**Bulk modulus and elastic constant C44 of crystals of three elements, calculated values**

For this sheet I ran SevenNet-l3i5 calculations in SevenNet on 15 crystals of three elements. The table gives the resulting bulk modulus and elastic constant C44.

| crystal | bulk modulus (GPa) | C44 (GPa) |
|---|---|---|
| Sc3AlN4 (Pm-3m) | 204 | 152.20 |
| Ti3GaN2 (P6_3/mmc) | 216 | 91.93 |
| CoIrRu (P3m1) | 259 | 87.74 |
| SiSnC2 (P6_3mc) | 154 | 80.47 |
| Hf3Mo3Sn2 (R32) | 146 | 60.29 |
| Zr2CuPt (P4/mmm) | 131 | 44.33 |
| MnAlNi (P6_3/mmc) | 141 | 40.16 |
| Mg3Zn4O7 (R3m) | 125 | 36.18 |
| TaVO4 (I-4m2) | 146 | 35.36 |
| AlInSe3 (P6_3/mmc) | 59 | 27.29 |
| Y4PSe3 (Pm-3m) | 84 | 15.82 |
| VCd2Ge (P4/mmm) | 67 | 10.93 |
| NaReO4 (I4_1/a) | 24 | 9.59 |
| BaTiTe3 (P6_3/mmc) | 38 | 4.86 |
| MgSnBi2 (R3m) | 24 | 4.43 |

In this table Sc3AlN4 has the highest elastic constant C44, 152.20 GPa, and MgSnBi2 the lowest, 4.43 GPa. Crystals with a higher bulk modulus mostly have a higher elastic constant C44 as well. The tendency does not hold for TaVO4 and Zr2CuPt: although the bulk modulus of TaVO4 (146 GPa) is higher than that of Zr2CuPt (131 GPa), the elastic constant C44 of TaVO4 (35.36 GPa) is lower than that of Zr2CuPt (44.33 GPa).